# Films with (100) faces: ionisation energy, electron affinity and minimum direct gap

Calculations with PBEsol in VASP 6.6.1 provide the ionisation energy, electron affinity and minimum direct gap of 15 films with (100) faces, which are given in the table below. Before the present calculations, all structures were relaxed with PBE.

```
crystal          crystal structure             film  ionisation energy (eV)  electron affinity (eV)  minimum direct gap (eV)
YClO(100)                   P4/nmm            9.8 Å                   5.989                     1.8                     4.56
LaVO4(100)                I4_1/amd           11.3 Å                   7.020                     4.2                     3.06
Ta2O5(100)                    Cmmm            3.9 Å                   6.821                     3.9                     3.00
TiO2(100)                 I4_1/amd            7.6 Å                   7.237                     4.9                     2.75
ScInO3(100)                   C2/m           11.5 Å                   6.678                     4.4                     2.49
SnSiO4(100)                P-42_1m           11.3 Å                   7.455                     5.6                     1.85
Zn3Te2S(100)                 I-4m2            4.2 Å                   5.291                     3.5                     1.75
Al2Ga3P5(100)                I-4m2            7.8 Å                   5.524                     4.3                     1.72
Si2Ge2SnC(100)                Imm2            3.8 Å                   4.940                     4.1                     1.10
Si3Ge2Sn(100)                 Imm2  8.1 Å, H-capped                   4.466                     3.7                     0.80
AlGa2SbAs2(100)              I-4m2            8.4 Å                   4.811                     4.1                     0.75
LiBeAs(100)                 P4/nmm            5.6 Å                   4.289                     3.8                     0.71
As2Te3(100)                   C2/m           13.9 Å                   4.859                     4.4                     0.65
Al3AsP2(100)                 I-4m2            5.9 Å                   5.516                     5.2                     0.51
Mg6SiGeSn(100)                Imm2            9.2 Å                   3.827                     3.5                     0.37
```

Of the crystals listed, YClO(100) has the largest minimum direct gap, 4.56 eV, and Mg6SiGeSn(100) the smallest, 0.37 eV. On the whole, the crystals with the larger minimum direct gap are also those with the higher ionisation energy. Not every pair follows this pattern. For YClO(100) the minimum direct gap is 4.56 eV and for SnSiO4(100) it is 1.85 eV, so YClO(100) has the larger minimum direct gap, yet the ionisation energy of YClO(100), 5.989 eV, is lower than the 7.455 eV of SnSiO4(100). Of the crystals in the table, 6 contain oxygen. Their mean minimum direct gap is 2.95 eV, and that of the others 0.93 eV.